The table lists 9 crystals that contain magnesium with their band gap, effective hole mass and volume per atom. I calculated all values with PBE in VASP 6.6.1. PBE usually gives volumes slightly larger than measured, and so densities slightly too low.

```
crystal,structure,band gap (eV),hole mass (mₑ),volume per atom (Å³)
Mg2SnS4,Pnma,2.10,0.74,22.27
MgAlInS4,Imma,1.68,0.83,21.06
Mg4CdSe5,R3m,1.63,0.48,27.47
MgZn2CdSe2S2,P-42m,1.47,0.37,24.02
MgZn4Se5,R3m,1.28,0.27,24.24
Mg2Zn5CdTe8,R3m,0.91,0.34,31.55
Mg3AsP,Cmme,0.53,0.48,22.87
Mg2Cd2TeS3,P3m1,0.35,0.28,26.78
Mg2Cd2HgTe5,P3m1,0.32,0.15,35.71
```

Of all entries, Mg2SnS4 shows the largest band gap, 2.10 eV. At the other end is Mg2Cd2HgTe5, with 0.32 eV. I see a tendency for a larger effective hole mass to go with a larger band gap. It is not without exceptions. Compare Mg3AsP with MgZn4Se5: Mg3AsP has the larger effective hole mass (0.48 mₑ versus 0.27 mₑ), but a band gap (0.53 eV) that is smaller than that of MgZn4Se5 (1.28 eV). For the 3 entries that contain tellurium, the mean band gap comes to 0.53 eV. For the others it is 1.45 eV.